We calculated the elastic constant C44 and elastic constant C33 of 11 crystals that contain gallium with SevenNet-l3i5 in SevenNet 0.13.0. The results are collected in the table below. The mean atomic mass in the table is not a result of the calculations. It follows directly from the chemical formula.

| crystal | C44 (GPa) | mean atomic mass (u) | C33 (GPa) |
|---|---|---|---|
| GaAlN2 (P4/mmm) | 205 | 31.2 | 311.89 |
| YAl2GaO6 (R3) | 73 | 30.9 | 265.76 |
| ScGaIn2O6 (R3) | 63 | 44.0 | 227.78 |
| MgGa3InCdO8 (R3m) | 49 | 42.0 | 276.48 |
| Ga2In3AsP4 (R3m) | 33 | 68.3 | 115.70 |
| Ga2Cu9Au (P3m1) | 28 | 75.7 | 188.80 |
| GaWN2 (P6_3/mmc) | 25 | 70.4 | 682.13 |
| Ga7Sb2As5 (R3m) | 24 | 79.0 | 93.18 |
| AlGa2Sb3 (I-4m2) | 21 | 88.6 | 48.22 |
| AlGaIn2Sb4 (P-4m2) | 17 | 101.7 | 49.13 |
| LaAlGa2S6 (P4/mmm) | 0 | 49.8 | 94.61 |

The table shows a tendency for the mean atomic mass to decrease as the elastic constant C44 increases. Some crystals do not fit this tendency. Ga2Cu9Au and LaAlGa2S6 do not follow this tendency. Ga2Cu9Au has the higher elastic constant C44 (28 GPa against 0 GPa), but its mean atomic mass is higher (75.7 u against 49.8 u).